**Calculated band gaps of crystals that contain zinc**

For 13 crystals that contain zinc I computed band gaps at the optB88-vdW level in Quantum ESPRESSO 7.5. The table gives the values. For the structures, I used those obtained earlier by relaxation with PBEsol. Unlike the other values, the mean atomic mass follows from the formula alone. I note that calculations like these cannot tell which of the crystals can be made. Some of them exist only on paper.

```
crystal        structure  mean atomic mass (u)  band gap (eV)
Mg4ZnO5             I4/m                  24.3          3.465
ZnCO3               R-3c                  25.1          3.748
ZnS          zinc blende                  48.7          2.104
ZnWO4               P2/c                  52.2          2.846
Ba2ZnMoO6          Fm-3m                  53.2          2.285
Ba2ZnTeO6          Fm-3m                  56.4          0.761
Ba2ZnWO6           Fm-3m                  62.0          3.052
Mg2Zn2TeSe3          R3m                  68.0          0.440
YZn5              P6/mmm                  69.3          0.000
Zn3TeSeS            Imm2                  72.5          1.048
MgZnTeSe             R3m                  74.1          0.430
LaZn5             P6/mmm                  77.6          0.000
MgZnTe2              R3m                  86.2          1.315
```

The 6 crystals that contain oxygen have a mean band gap of 2.693 eV. The others have a mean of 0.762 eV. Crystals with a higher mean atomic mass mostly have a smaller band gap. An exception is MgZnTe2: its mean atomic mass (86.2 u) is higher than that of YZn5 (69.3 u), yet its band gap (1.315 eV) is larger than that of YZn5 (0.000 eV).